Point defects in crystals that contain arsenic: change in volume per atom and distance to the site's neighbours

Below are change in volume per atom and distance to the site's neighbours for 13 point defects in crystals that contain arsenic. Every value is a calculated result. The calculations used PET-OMat-S+D3(BJ) and were run in UPET 0.3.1.

```
crystal      crystal structure                                           defect  change in volume (%)  mean distance to neighbours (Å)
Al4AsP3                    R3m                                         16.7% Te                 4.871                           2.7045
Ca2AsI                    P3m1                                           25% Sn                 3.275                           3.0593
Al3InAs4                 P-43m                       Pb-doped, cell of 32 atoms                 2.213                           2.7385
Al3CuAs2Se2              P-4m2                       Sn-doped, cell of 32 atoms                 1.894                           2.6474
Ta2Nb2AsP3                  C2                       Sn-doped, cell of 32 atoms                 1.454                           2.6773
GaInAsP                   Pmm2                       Sn-doped, cell of 32 atoms                 0.360                           2.5780
Ga6SbAs5                    R3                       Si-doped, cell of 24 atoms                -0.172                           2.4273
AlIn5As6                    Cm                       Mg-doped, cell of 48 atoms                -0.450                           2.5690
AlIn2Sb2As                Imm2  25% Se, −4.5% biaxial strain in the (001) plane                -0.523                           2.7471
Al3InSb3As                 R3m                                         16.7% Se                -1.042                           2.6956
Ga3In2As5                I-4m2                       Be-doped, cell of 30 atoms                -2.198                           2.2838
In5As4P                     Cm                                           10% Zn                -2.763                           2.4409
Ga3As2P                   P3m1                        C-doped, cell of 24 atoms                -4.013                           2.0582
```

Of all crystals in the table, Al4AsP3 with 16.7% Te has the largest change in volume per atom, with 4.871 %. C-doped Ga3As2P has the smallest, with -4.013 %. The distance to the site's neighbours and the change in volume per atom mostly rise together. Where the distance to the site's neighbours is larger, the change in volume per atom is usually larger too. Compare AlIn2Sb2As with 25% Se with Sn-doped Al3CuAs2Se2. The distance to the site's neighbours is 2.7471 Å for AlIn2Sb2As with 25% Se and 2.6474 Å for Sn-doped Al3CuAs2Se2, so it is larger for AlIn2Sb2As with 25% Se. The change in volume per atom is -0.523 % for AlIn2Sb2As with 25% Se and 1.894 % for Sn-doped Al3CuAs2Se2, which is smaller for AlIn2Sb2As with 25% Se. The comparison of Al3InSb3As with 16.7% Se with Sn-doped GaInAsP gives another exception. Al3InSb3As with 16.7% Se reaches the larger distance to the site's neighbours of the two, with 2.6956 Å for Al3InSb3As with 16.7% Se and 2.5780 Å for Sn-doped GaInAsP. For change in volume per atom, the value of Al3InSb3As with 16.7% Se is smaller, with -1.042 % for Al3InSb3As with 16.7% Se and 0.360 % for Sn-doped GaInAsP. Compare Al4AsP3 with 16.7% Te with Al3InSb3As with 16.7% Se. Their distance to the site's neighbours values, 2.7045 Å and 2.6956 Å, are nearly the same. Their change in volume per atom values, 4.871 % and -1.042 %, are clearly different.